### Crystals of space group P-4m2: computed elastic constant C12, formation energy, elastic constant C33 and elastic constant C13

I calculated the elastic constant C12, formation energy, elastic constant C33 and elastic constant C13 of 6 crystals of space group P-4m2 with PBE in CP2K. The results are in the table.

| crystal | C12 (GPa) | formation energy (eV/atom) | C33 (GPa) | C13 (GPa) |
|---|---|---|---|---|
| Co2NCl | 25 | 0.11 | 223 | 67.02 |
| HfGeO4 | 249 | -2.34 | 178 | 69.95 |
| ZrGeO4 | 233 | -2.24 | 165 | 70.29 |
| SiGe3 | 19 | 0.02 | 117 | 41.09 |
| Ge3Sn | 20 | 0.05 | 84 | 34.25 |
| GePb2C | 51 | 1.03 | 59 | 38.70 |

Of the crystals in the table, HfGeO4 has the highest elastic constant C12, 249 GPa, and SiGe3 the lowest elastic constant C12, 19 GPa. Crystals with a higher elastic constant C13 mostly have a higher elastic constant C12 as well, though not without exceptions. Compare Co2NCl with GePb2C: elastic constant C13 67.02 GPa against 38.70 GPa, elastic constant C12 25 GPa against 51 GPa. The elastic constant C13 of Co2NCl is higher, and still its elastic constant C12 is lower.